# Computed values for oxygen vacancies: defect formation energy and outward shift of the neighbours

The table covers 21 oxygen vacancies. Its columns give the defect formation energy and outward shift of the neighbours, as calculated with PBEsol in VASP.

<table>
<tr><th>crystal</th><th>crystal structure</th><th>defect</th><th>defect formation energy (eV)</th><th>mean outward shift of neighbours (Å)</th></tr>
<tr><td>WMoO6</td><td>P4mm</td><td>O vacancy (next to 1 Mo), −1.6% biaxial strain in the (001) plane, cell of 31 atoms</td><td>2.9</td><td>0.52</td></tr>
<tr><td>Ba2ZrTiO6</td><td>P4mm</td><td>O vacancy (next to 1 Ti), cell of 29 atoms</td><td>5.6</td><td>0.40</td></tr>
<tr><td>ScNbPb2O6</td><td>Amm2</td><td>O vacancy (next to 1 Nb), cell of 29 atoms</td><td>5.2</td><td>0.33</td></tr>
<tr><td>BaTiO3</td><td>C222_1</td><td>O vacancy (site 4 of 5), cell of 29 atoms</td><td>5.5</td><td>0.23</td></tr>
<tr><td>TiIrO4</td><td>P-42_1m</td><td>O vacancy (next to 1 Ir and 2 Ti), cell of 23 atoms</td><td>3.5</td><td>0.21</td></tr>
<tr><td>BaSrTiO4</td><td>I4mm</td><td>O vacancy (site 1 of 3), cell of 34 atoms</td><td>5.3</td><td>0.19</td></tr>
<tr><td>Ba3ZnRu2O9</td><td>P-3m1</td><td>O vacancy (next to 2 Ru), cell of 29 atoms</td><td>3.8</td><td>0.11</td></tr>
<tr><td>BaLaAlO4</td><td>I4mm</td><td>O vacancy (site 1 of 3), cell of 34 atoms</td><td>6.3</td><td>0.06</td></tr>
<tr><td>Ba2NbFeO6</td><td>P4/mmm</td><td>O vacancy (next to 1 Fe and 1 Nb), cell of 29 atoms</td><td>4.0</td><td>0.00</td></tr>
<tr><td>ZrHfO4</td><td>C2/m</td><td>O vacancy (next to 3 Zr), cell of 35 atoms</td><td>6.5</td><td>-0.01</td></tr>
<tr><td>Mg4ZnO5</td><td>I4/m</td><td>O vacancy (next to 4 Mg and 2 Zn), cell of 39 atoms</td><td>5.7</td><td>-0.03</td></tr>
<tr><td>Sn3PbO8</td><td>Cmmm</td><td>O vacancy (site 1 of 3), cell of 23 atoms</td><td>2.8</td><td>-0.04</td></tr>
<tr><td>Zr3HfO8</td><td>Pmm2</td><td>O vacancy (site 6 of 6), cell of 23 atoms</td><td>6.0</td><td>-0.05</td></tr>
<tr><td>Sc4SnO8</td><td>C2/m</td><td>O vacancy (next to 1 Sc and 2 Sn), cell of 25 atoms</td><td>4.7</td><td>-0.07</td></tr>
<tr><td>MgZn3O4</td><td>Amm2</td><td>O vacancy (next to 2 Mg and 2 Zn), cell of 31 atoms</td><td>4.8</td><td>-0.11</td></tr>
<tr><td>Mg2ZnHgO4</td><td>P4/mmm</td><td>O vacancy (next to 2 Hg and 4 Mg), cell of 31 atoms</td><td>1.3</td><td>-0.13</td></tr>
<tr><td>SiGeSn2O8</td><td>Cmm2</td><td>O vacancy (site 1 of 4), cell of 23 atoms</td><td>4.1</td><td>-0.14</td></tr>
<tr><td>LuYTa2O8</td><td>C2</td><td>O vacancy (site 4 of 4), cell of 23 atoms</td><td>6.5</td><td>-0.15</td></tr>
<tr><td>ZrHf2TiO8</td><td>I-42m</td><td>O vacancy (4-fold site), cell of 23 atoms</td><td>5.7</td><td>-0.15</td></tr>
<tr><td>Ge2N2O</td><td>Cmc2_1</td><td>O vacancy, cell of 29 atoms</td><td>3.3</td><td>-0.26</td></tr>
<tr><td>RbKSn2O3</td><td>R-3m</td><td>O vacancy, cell of 27 atoms</td><td>4.0</td><td>-0.29</td></tr>
</table>

These crystals show no clear trend in the defect formation energy with the outward shift of the neighbours. The mean outward shift of the neighbours is -0.14 Å for the 4 crystals that contain tin. It is 0.07 Å for the rest.

The defect energies assume neutral defects. Atoms are exchanged with the pure elements.